# Maximum gap near the Fermi level and distance to the site's neighbours of gold-doped crystals

Here are 7 gold-doped crystals with their maximum gap near the Fermi level and distance to the site's neighbours. Every value comes from a rev-vdW-DF2 calculation in VASP.

| crystal | crystal structure | defect | max. gap near the Fermi level (eV) | mean distance to neighbours (Å) |
|---|---|---|---|---|
| GeSb2Te4 | R3m | Au-doped, cell of 28 atoms | 0.23 | 2.8120 |
| HgPbS2 | R3m | Au-doped, cell of 28 atoms | 0.59 | 2.5087 |
| HgS | P3_221 | Au-doped, cell of 24 atoms | 0.72 | 2.3701 |
| SiSn2S4 | P2_1/c | Au-doped, cell of 28 atoms | 1.04 | 2.4770 |
| AgNO2 | Imm2 | Au-doped, cell of 32 atoms | 1.06 | 2.2729 |
| SnCl2 | Pnma | Au-doped, cell of 24 atoms | 2.01 | 2.9075 |
| MgZnCl4 | P-4m2 | Au-doped, cell of 24 atoms | 2.56 | 2.5302 |

Plot distance to the site's neighbours against maximum gap near the Fermi level for this set and you get a scatter without an obvious trend. The maximum gap near the Fermi level spans from Au-doped GeSb2Te4, at 0.23 eV, to Au-doped MgZnCl4, at 2.56 eV.